Results for gallium-doped crystals that contain oxygen: maximum gap near the Fermi level and change in volume per atom

Here the calculated maximum gap near the Fermi level and change in volume per atom are shown for 20 gallium-doped crystals that contain oxygen. The values come from PBE calculations carried out in VASP.

```
crystal     crystal structure                                                              defect  max. gap near the Fermi level (eV)  change in volume (%)
HfGeSn2O8                Cmm2                                          Ga-doped, cell of 24 atoms                                1.86                 -1.66
In2CdO4                spinel                                          Ga-doped, cell of 28 atoms                                0.67                 -1.63
BaSrZrTiO6              F-43m                                          Ga-doped, cell of 40 atoms                                2.49                 -1.54
ScZnInO4                 Imma                                          Ga-doped, cell of 28 atoms                                2.06                 -1.39
WMoPb2O8                  I-4                                          Ga-doped, cell of 24 atoms                                1.24                 -0.80
CaPtB2O6                  R-3                                          Ga-doped, cell of 40 atoms                                2.22                 -0.72
V2Zn3O8                  Cmce                                          Ga-doped, cell of 26 atoms                                2.66                 -0.70
LaTi2TaO8               I-4m2                                          Ga-doped, cell of 36 atoms                                2.73                 -0.32
PbTiO3                   P4mm                                          Ga-doped, cell of 30 atoms                                1.13                  0.22
TiO2                    Fd-3m                                          Ga-doped, cell of 24 atoms                                3.36                  0.28
MgZn2CdO4                  Pm                                          Ga-doped, cell of 32 atoms                                0.79                  0.36
Mg2Zn5O7                  R3m                                          Ga-doped, cell of 42 atoms                                0.58                  0.63
BaMgMnO3                 Imm2                                          Ga-doped, cell of 36 atoms                                0.75                  0.63
MgZn3O4                  P3m1                                          Ga-doped, cell of 32 atoms                                1.03                  0.70
MgZnO2                   R-3m  Ga-doped, +1% biaxial strain in the (0001) plane, cell of 28 atoms                                2.11                  0.93
MgZnGe2O6                  R3                                          Ga-doped, cell of 40 atoms                                2.41                  1.18
Mg3ZnO4                P4/mmm                                          Ga-doped, cell of 32 atoms                                2.01                  1.57
Si2GeSnO8                Cmm2                                          Ga-doped, cell of 24 atoms                                2.02                  3.64
Be4TeO7                 F-43m                                          Ga-doped, cell of 48 atoms                                1.68                  3.79
SrTi2PbO6                I4mm                                          Ga-doped, cell of 40 atoms                                1.18                  5.89
```

The largest change in volume per atom in the table belongs to Ga-doped SrTi2PbO6 (5.89 %), and the smallest to Ga-doped HfGeSn2O8 (-1.66 %). Knowing the change in volume per atom of a crystal in this set says little about its maximum gap near the Fermi level.